### Crystals of three elements: computed minimum direct gaps

The table lists minimum direct gaps for 16 crystals of three elements, calculated at the r2SCAN+rVV10 level with VASP. The geometries were relaxed with HSE06+D3 prior to these calculations. The formula alone fixes the mean atomic mass, so this column is not a computed result.

| crystal | minimum direct gap (eV) | mean atomic mass (u) |
|---|---|---|
| Bi2Te2S (R-3m) | 0.5 | 141 |
| Sb2TeSe2 (R3m) | 0.6 | 106 |
| ZrSn3Se8 (P-3m1) | 0.6 | 90 |
| Bi2S2O (P4/nmm) | 1.1 | 100 |
| Sc2Te2S (R-3m) | 1.1 | 75 |
| AlIn2Se3 (P1) | 1.5 | 82 |
| Mo4Se7S (R3m) | 1.5 | 81 |
| La2Te2S (R-3m) | 1.5 | 113 |
| Mo2SeS3 (Pm) | 1.7 | 61 |
| C4S3Cl4 (P-1) | 2.3 | 26 |
| AlSbI6 (C2/m) | 2.4 | 114 |
| MgPSe3 (R-3) | 2.5 | 58 |
| AlSbBr6 (C2/m) | 3.2 | 79 |
| AlSbCl6 (C2/m) | 4.0 | 45 |
| HfW2O8 (P-3m1) | 4.3 | 61 |
| Al2Si4O11 (P-1) | 4.8 | 20 |

In general, the minimum direct gap is smaller where the mean atomic mass is higher. The tendency does not hold for AlSbI6 and Sc2Te2S. With a higher mean atomic mass (114 u against 75 u), AlSbI6 still has a larger minimum direct gap (2.4 eV against 1.1 eV). Along AlSbCl6 4.0 eV, AlSbBr6 3.2 eV, AlSbI6 2.4 eV, where only one element changes down its group, the minimum direct gap falls at each step. The mean minimum direct gap is 3.4 eV for the 3 crystals that contain oxygen and 1.8 eV for all others.